The table gives the lattice parameter a, elastic constant C12 and longitudinal speed of sound calculated for 15 crystals with the cubic Laves structure. The calculations were performed with UPET at the PET-OMAD-S level.

```
crystal   a (Å)  C12 (GPa)  longitudinal speed of sound (km/s)
NaSb2    8.8822      34.42                               3.279
SrIr2    7.6377     123.48                               4.035
LaAl2    8.0271      31.24                               4.575
RbSb2    9.1277      24.55                               3.193
MgZn2    7.2505      50.27                               4.588
NaBi2    9.2643      31.28                               2.467
Cu2Pt    6.6774     171.29                               4.459
CsBi2    9.6169      19.62                               2.420
NbW2     7.4320     197.15                               4.940
MgW2     7.5150     132.94                               4.862
YRh2     7.4384     127.45                               5.162
CsSb2    9.2357      22.38                               3.159
KBi2     9.4404      24.13                               2.534
V2W      6.9104     168.14                               5.443
RbBi2    9.5155      22.59                               2.456
```

The highest longitudinal speed of sound in the table is found for V2W (5.443 km/s), and the lowest for CsBi2 (2.420 km/s). A tendency for the longitudinal speed of sound to be lower in crystals whose lattice parameter a is larger can be seen in the table.

A deviation is observed for YRh2 compared with Cu2Pt. Its lattice parameter a is larger (7.4384 Å against 6.6774 Å), but its longitudinal speed of sound (5.162 km/s) is higher than that of Cu2Pt (4.459 km/s). When the crystals are grouped, the 4 that contain bismuth show a mean longitudinal speed of sound of 2.469 km/s, while the remainder show 4.336 km/s. No monotonic trend in the longitudinal speed of sound is observed down the group in the series NaBi2 2.467 km/s, KBi2 2.534 km/s, RbBi2 2.456 km/s, CsBi2 2.420 km/s.